## Computed defect formation energy and maximum shift of a host atom across point defects in crystals that contain iridium

The table lists the defect formation energy and maximum shift of a host atom of 11 point defects in crystals that contain iridium, calculated with PBEsol in VASP.

| crystal | crystal structure | defect | defect formation energy (eV) | max. shift of a host atom (Å) |
|---|---|---|---|---|
| TiIrSi | Pnma | Ir vacancy, cell of 23 atoms | 3.144 | 0.2 |
| PtIrSi2 | P2_1/m | Si-on-Ir antisite, cell of 32 atoms | 2.910 | 0.2 |
| IrRuW2O8 | Cmm2 | Ru-on-W antisite (site 2 of 2), cell of 24 atoms | 2.390 | 0.1 |
| PtIr7 | Cmmm | Pt vacancy, cell of 31 atoms | 1.845 | 0.1 |
| AlIr | CsCl type | H interstitial, cell of 33 atoms | 1.520 | 0.2 |
| IrO2 | P4_2/mnm | Ir vacancy, +0.75% biaxial strain in the (001) plane, cell of 23 atoms | 0.409 | 0.1 |
| PtIrMo6 | Pm-3 | Ir-on-Pt antisite, cell of 32 atoms | 0.023 | 0.0 |
| Co2Ir | CdI2 type | Co-on-Ir antisite, cell of 27 atoms | -0.325 | 0.0 |
| Al9CuAgIr | P4mm | Ir-on-Al antisite (next to 4 Ag and 8 Al), cell of 24 atoms | -1.548 | 0.2 |
| Li2IrReO6 | R3 | Li interstitial, cell of 41 atoms | -1.716 | 0.5 |
| MgIr2O4 | spinel | Mg-on-Ir antisite, cell of 28 atoms | -6.467 | 0.1 |

No clear link between the maximum shift of a host atom and the defect formation energy appears in these data. The highest defect formation energy in the table belongs to the Ir vacancy in TiIrSi, at 3.144 eV, and the lowest to the Mg-on-Ir antisite in MgIr2O4, at -6.467 eV. Defect energies are for neutral defects and for atoms exchanged with the pure elements.